Density of states near the Fermi level and net spin moment per atom across crystals that contain cobalt

The table lists the density of states near the Fermi level and net spin moment per atom of 18 crystals that contain cobalt. All values were calculated with LDA in VASP.

```
crystal              DOS within 0.2 eV of the Fermi level (states/eV per atom)  net moment per atom (μB)
Co2Pd (CdI2 type)                                                        0.888                      1.21
CoRh (CsCl type)                                                         2.137                      1.11
Co2Ni2Pd (I4mm)                                                          1.200                      0.96
Co2Ni2Cu (R3m)                                                           1.075                      0.81
CrCoAs (P4/nmm)                                                          1.071                      0.62
TaAlCo6 (P4/mmm)                                                         1.293                      0.17
AlCoCuIr (P3m1)                                                          0.929                      0.15
CoW (WC type)                                                            1.075                      0.14
TaCoNiRu (Pmmm)                                                          1.022                      0.13
TaAlCoRu (Pmmm)                                                          0.801                      0.08
Co3Ni3Sb2 (P4mm)                                                         0.860                      0.08
TaCo2 (cubic Laves)                                                      1.489                      0.06
CoWAs (P4/nmm)                                                           0.959                      0.05
Co2W (cubic Laves)                                                       1.619                      0.00
Co5IrW2 (Amm2)                                                           0.921                      0.00
Al2Co3Rh3 (P-6m2)                                                        1.212                      0.00
CoRu3 (Pmm2)                                                             1.050                      0.00
Co3Cu3Sb2 (P4mm)                                                         0.840                      0.00
```

There is no obvious link between the density of states near the Fermi level and the net spin moment per atom here. CrCoAs and CoRu3 are almost level in density of states near the Fermi level, at 1.071 states/eV per atom and 1.050 states/eV per atom. In net spin moment per atom they are well apart, at 0.62 μB and 0.00 μB.

Some of these crystals exist only on paper. Whether the others can all be made is not something these calculations show.